Below are band gap and minimum optical phonon frequency of 8 crystals of space group R-3m that contain arsenic. They come from r2SCAN calculations run in VASP.

<table>
<tr><th>crystal</th><th>band gap (eV)</th><th>min. optical phonon at Γ (cm⁻¹)</th></tr>
<tr><td>K4HgAs2</td><td>1.08</td><td>36.35</td></tr>
<tr><td>SrAs2C</td><td>1.02</td><td>78.03</td></tr>
<tr><td>K4CdAs2</td><td>0.98</td><td>36.55</td></tr>
<tr><td>BAs</td><td>0.48</td><td>130.06</td></tr>
<tr><td>SrSn2As2</td><td>0.00</td><td>59.94</td></tr>
<tr><td>GaAs</td><td>0.45</td><td>52.33</td></tr>
<tr><td>CsAsF6</td><td>6.47</td><td>45.98</td></tr>
<tr><td>TlAsS2</td><td>0.42</td><td>-93.37</td></tr>
</table>

In these data, the band gap does not follow the minimum optical phonon frequency in any clear way. The largest band gap belongs to CsAsF6. The smallest belongs to SrSn2As2.

Imaginary phonon frequencies appear in the table with a negative sign. Where they occur, the structure is not stable in its present form.